**Table of maximum shift of a host atom, outward shift of the neighbours and defect formation energy for point defects in crystals that contain silicon**

Below are 8 point defects in crystals that contain silicon. For each one the maximum shift of a host atom, outward shift of the neighbours and defect formation energy were calculated with PBEsol, using GPAW.

| crystal | crystal structure | defect | max. shift of a host atom (Å) | mean outward shift of neighbours (Å) | defect formation energy (eV) |
|---|---|---|---|---|---|
| Si3Ge | P-4m2 | Ge vacancy, cell of 63 atoms | 0.462 | -0.385 | 3.5 |
| Si6Ge3C | Cm | Si vacancy (site 5 of 6), cell of 29 atoms | 0.556 | -0.336 | 2.1 |
| Si4Ge3C | Amm2 | C-on-Si antisite (next to 4 Ge), cell of 32 atoms | 0.305 | -0.293 | 1.0 |
| SnSiO4 | Cmmm | O vacancy (4-fold site), cell of 23 atoms | 0.824 | -0.216 | 3.7 |
| SiGe11 | Cm | Si-on-Ge antisite (site 3 of 11), cell of 36 atoms | 0.042 | -0.041 | 0.0 |
| Si7Ge | Cm | Si-on-Ge antisite, cell of 32 atoms | 0.042 | -0.034 | -0.1 |
| SiSnC2 | P3m1 | C vacancy (site 5 of 6), cell of 35 atoms | 0.431 | -0.008 | 2.6 |
| WSiC2 | P3m1 | Si-on-C antisite (next to 4 Si), cell of 32 atoms | 0.637 | 0.313 | 3.2 |

Of all the crystals, the O vacancy in SnSiO4 has the highest defect formation energy. It is 3.7 eV. At the other end stands the Si-on-Ge antisite in Si7Ge, with -0.1 eV. The defect formation energy and the maximum shift of a host atom mostly rise together. A crystal with a higher defect formation energy usually has a larger maximum shift of a host atom. The trend fails for the Ge vacancy in Si3Ge and the Si vacancy in Si6Ge3C. Their defect formation energy values are 3.5 eV and 2.1 eV. Their maximum shift of a host atom values are 0.462 Å and 0.556 Å. The maximum shift of a host atom of the Ge vacancy in Si3Ge is smaller, although its defect formation energy is higher. The defect energies are for neutral defects. Atoms that are added or removed are exchanged with the pure elements.